**Point defects in crystals that contain palladium: density of states near the Fermi level, change in volume per atom and distance to the site's neighbours**

This screening covers 12 point defects in crystals that contain palladium. For each crystal, the density of states near the Fermi level, change in volume per atom and distance to the site's neighbours were computed at the PBE level using VASP 6.6.1.

```
crystal       crystal structure                      defect  DOS within 0.4 eV of the Fermi level (states/eV per atom)  change in volume (%)  mean distance to neighbours (Å)
PdAs2                      Pa-3   P-doped, cell of 24 atoms                                                       0.27                  -0.9                             2.44
MnFe2Ni7Pd2                  Pm                    7.14% Al                                                       0.83                   1.0                             2.60
SrPd2As2                 I4/mmm                      25% Ag                                                       0.37                   2.2                             2.66
SrZnPdSi2                 I-4m2  In-doped, cell of 25 atoms                                                       0.31                   1.9                             2.67
Co2PdPtSi2                P-4m2  Au-doped, cell of 24 atoms                                                       0.47                   0.8                             2.67
FePd                       R-3m  Zn-doped, cell of 32 atoms                                                       0.96                  -0.5                             2.68
Fe3Ni4Pd2Pt3               Pmm2                    12.5% Mn                                                       0.99                   0.9                             2.69
LiMgHgPd                  F-43m  Au-doped, cell of 32 atoms                                                       0.34                  -0.8                             2.79
CdPd5Se                  P4/mmm  Co-doped, cell of 28 atoms                                                       0.57                  -1.4                             2.79
ZnAl4Pd                    I422  Sn-doped, cell of 24 atoms                                                       0.32                   3.5                             2.80
Li4In2CdPd                  R3m  Au-doped, cell of 32 atoms                                                       0.34                  -1.3                             3.02
PdPb2                    I4/mcm  Ag-doped, cell of 24 atoms                                                       0.47                   1.3                             3.07
```

Change in volume per atom and density of states near the Fermi level show no clear relation in this table. The mean density of states near the Fermi level is 0.93 states/eV per atom for the 3 crystals that contain iron. It is 0.38 states/eV per atom for all other crystals listed.